## Crystals with the fluorite structure compared by lattice parameter a and band gap

The table below lists the lattice parameter a and band gap of 12 crystals with the fluorite structure, all calculated with PBE+D3(BJ) in Quantum ESPRESSO.

```json
[
  {"crystal": "CaF2", "a (Å)": 5.467, "band gap (eV)": 7.275},
  {"crystal": "CuCl2", "a (Å)": 6.082, "band gap (eV)": 0.000},
  {"crystal": "BaCl2", "a (Å)": 7.286, "band gap (eV)": 5.653},
  {"crystal": "AuBi2", "a (Å)": 6.979, "band gap (eV)": 0.000},
  {"crystal": "SrCl2", "a (Å)": 6.951, "band gap (eV)": 5.384},
  {"crystal": "BeCl2", "a (Å)": 5.929, "band gap (eV)": 2.010},
  {"crystal": "HgF2", "a (Å)": 5.613, "band gap (eV)": 0.828},
  {"crystal": "AuSb2", "a (Å)": 6.785, "band gap (eV)": 0.000},
  {"crystal": "SrF2", "a (Å)": 5.809, "band gap (eV)": 6.946},
  {"crystal": "AuO2", "a (Å)": 5.164, "band gap (eV)": 0.000},
  {"crystal": "CaCl2", "a (Å)": 6.656, "band gap (eV)": 4.836},
  {"crystal": "BaF2", "a (Å)": 6.233, "band gap (eV)": 6.732}
]
```

Of all the crystals in the table, BaCl2 has the largest lattice parameter a, at 7.286 Å, and AuO2 has the smallest, at 5.164 Å. Among these crystals, no consistent link between the lattice parameter a and the band gap stands out. Along CaCl2 6.656 Å, SrCl2 6.951 Å, BaCl2 7.286 Å, which differ only in one element taken from successive rows of the same group, the lattice parameter a increases throughout.